## Electron affinity, minimum direct gap, ionisation energy and surface energy of films with (11-20) faces

Listed below are 17 films with (11-20) faces together with their electron affinity, minimum direct gap, ionisation energy and surface energy. The values come from PBEsol calculations performed in Quantum ESPRESSO.

```
crystal	crystal structure	film	electron affinity (eV)	minimum direct gap (eV)	ionisation energy (eV)	surface energy (J/m²)
ZnHgSeS(11-20)	P3m1	8.1 Å	4.49	1.300	5.792	0.2
MgZn3O4(11-20)	R3m	4.8 Å	3.91	1.822	5.736	1.2
Al2GaN3(11-20)	P3m1	7.8 Å	3.57	2.065	5.600	2.3
MgHgTeSe(11-20)	R3m	8.9 Å	4.24	1.248	5.492	0.3
CdHgTeS(11-20)	P3m1	8.7 Å	4.46	1.025	5.480	0.1
GaInAsN(11-20)	P3m1	3.7 Å	3.60	1.830	5.360	0.5
GaAs(11-20)	wurtzite	6.0 Å	4.53	1.297	5.336	0.6
AlGa2As2P(11-20)	P3m1	5.9 Å	5.02	0.497	5.254	0.8
Cs2BrCl(11-20)	R-3m	7.5 Å	1.47	3.779	5.249	0.2
InAgO2(11-20)	R-3m	4.9 Å	4.48	0.658	5.139	1.0
Al3Ga2Sb4As(11-20)	R3m	4.3 Å	3.80	1.410	5.104	0.5
AlIn4As5(11-20)	R3m	8.5 Å	4.02	1.018	5.037	0.6
In3As2P(11-20)	P3m1	6.4 Å	4.59	0.783	5.011	0.6
Ga2In3As5(11-20)	R3m	6.3 Å	4.64	0.646	4.967	0.6
GaSb(11-20)	wurtzite	6.5 Å	4.49	0.894	4.948	0.5
Ga2In2SbAs3(11-20)	R3m	8.5 Å	3.94	0.919	4.855	0.5
BiSb(11-20)	R3m	13.3 Å	4.27	0.283	4.447	0.4
```

Crystals with a larger minimum direct gap tend to have a smaller electron affinity, although the trend is not without exceptions. A case that does not fit is the comparison of ZnHgSeS(11-20) (minimum direct gap 1.300 eV, electron affinity 4.49 eV) with Ga2In2SbAs3(11-20) (minimum direct gap 0.919 eV, electron affinity 3.94 eV), where the larger minimum direct gap is accompanied by a larger electron affinity. A second departure is seen for GaAs(11-20) relative to BiSb(11-20): the minimum direct gap of GaAs(11-20) is larger, 1.297 eV versus 0.283 eV, whereas its electron affinity is larger, 4.53 eV versus 4.27 eV. The minimum direct gap is largest for Cs2BrCl(11-20) and smallest for BiSb(11-20), with values of 3.779 eV and 0.283 eV respectively.